Calculated elastic constant C12, lattice parameter a and maximum zone-centre phonon frequency without LO shift of crystals with the Heusler structure that contain tin

For 8 crystals with the Heusler structure that contain tin, the elastic constant C12, lattice parameter a and maximum zone-centre phonon frequency without LO shift were calculated with MACE-MPA-0, using MACE, and are given below.

| crystal | C12 (GPa) | a (Å) | max. phonon at Γ, no LO shift (cm⁻¹) |
|---|---|---|---|
| LiCo2Sn | 86.0 | 5.960 | 352.9 |
| LiPdSn2 | 58.5 | 6.814 | 226.3 |
| Co2NiSn | 178.2 | 5.908 | 194.8 |
| CuRu2Sn | 148.4 | 6.215 | 186.9 |
| CuAg2Sn | 83.3 | 6.596 | 138.6 |
| MnAg2Sn | 78.4 | 6.695 | 131.9 |
| Ag2AuSn | 79.7 | 6.790 | 115.9 |
| CuAu2Sn | 103.9 | 6.630 | 115.5 |

The highest elastic constant C12 in the table, 178.2 GPa, was found for Co2NiSn. The lowest, 58.5 GPa, was found for LiPdSn2. Crystals with a higher elastic constant C12 mostly had a smaller lattice parameter a. CuRu2Sn and LiCo2Sn went against this. With an elastic constant C12 of 148.4 GPa, CuRu2Sn exceeded LiCo2Sn, at 86.0 GPa, yet the lattice parameter a of CuRu2Sn was 6.215 Å and thus larger than the 5.960 Å of LiCo2Sn. A mean elastic constant C12 of 80.5 GPa was found for the 3 crystals that contain silver, compared with 115.0 GPa for the remaining ones.